The following table contains 12 point defects in crystals that contain nitrogen. For each, the change in volume per atom and distance to the site's neighbours were computed with SCAN in VASP 6.6.1.

| crystal | crystal structure | defect | change in volume (%) | mean distance to neighbours (Å) |
|---|---|---|---|---|
| Zr3HfC2N2 | Cm | 25% S | 5.58 | 2.4902 |
| Ge3N4 | I-43d | Bi-doped, cell of 28 atoms | 4.70 | 2.1879 |
| GaIn3N4 | P3m1 | Sn-doped, cell of 32 atoms | 2.28 | 2.1416 |
| Hf2Ti2CN3 | R3m | 25% Zr | 0.68 | 2.2550 |
| NbN | WC type | Zr-doped, cell of 36 atoms | 0.65 | 2.2704 |
| Ta3Nb5N8 | P3m1 | 12.5% O | 0.43 | 2.3001 |
| Ti3CN2 | P-3m1 | O-doped, cell of 24 atoms | 0.39 | 2.2105 |
| Ta2VN3 | P-6 | 25% Nb, −2.25% biaxial strain in the (0001) plane | 0.38 | 2.1287 |
| Sc2GaN3 | C2/m | Hf-doped, cell of 24 atoms | 0.10 | 2.1958 |
| Ti5CN4 | I4/m | 20% Mn | 0.09 | 2.1558 |
| BaCa2SbN | P4/mmm | 25% O | -0.85 | 2.6002 |
| In4Sb3N | P-4m2 | 25% Cd | -1.57 | 2.3606 |

No clear relation between the distance to the site's neighbours and the change in volume per atom can be seen in this table. Bi-doped Ge3N4 and Hf-doped Sc2GaN3 have nearly the same distance to the site's neighbours (2.1879 Å and 2.1958 Å), yet their changes in volume per atom differ clearly, at 4.70 % and 0.10 %.